## Point defects in crystals that contain oxygen: distance to the site's neighbours and change in volume per atom

This table contains 8 point defects in crystals that contain oxygen. Their distance to the site's neighbours and change in volume per atom were computed with PET-OMat-S in UPET.

<table>
<tr><th>crystal</th><th>crystal structure</th><th>defect</th><th>mean distance to neighbours (Å)</th><th>change in volume (%)</th></tr>
<tr><td>ScIn3O6</td><td>R3</td><td>Ti-doped, cell of 40 atoms</td><td>2.038</td><td>-0.79</td></tr>
<tr><td>SiGe3O8</td><td>C2/m</td><td>Al-doped, cell of 48 atoms</td><td>1.906</td><td>1.07</td></tr>
<tr><td>Li2NbCo3O8</td><td>R-3m</td><td>Cd-doped, cell of 28 atoms</td><td>2.253</td><td>6.30</td></tr>
<tr><td>BaZrO3</td><td>I4/mcm</td><td>V-doped, cell of 40 atoms</td><td>2.022</td><td>-1.76</td></tr>
<tr><td>YCuSO</td><td>Pmm2</td><td>F-doped, +1.6% biaxial strain in the (001) plane, cell of 32 atoms</td><td>2.615</td><td>-0.07</td></tr>
<tr><td>NaNbO3</td><td>R3c</td><td>F-doped, cell of 30 atoms</td><td>2.284</td><td>-0.46</td></tr>
<tr><td>Hf3TiO8</td><td>P-43m</td><td>Si-doped, cell of 48 atoms</td><td>1.687</td><td>-0.61</td></tr>
<tr><td>TiO2</td><td>P6_422</td><td>16.7% F</td><td>1.979</td><td>4.69</td></tr>
</table>

With 2.615 Å, the distance to the site's neighbours of F-doped YCuSO is the largest in the table. That of Si-doped Hf3TiO8, 1.687 Å, is the smallest. In the present data, the distance to the site's neighbours and the change in volume per atom are not related in any evident way. Cd-doped Li2NbCo3O8 and F-doped NaNbO3 are nearly alike in distance to the site's neighbours (2.253 Å and 2.284 Å) yet differ clearly in change in volume per atom (6.30 % and -0.46 %).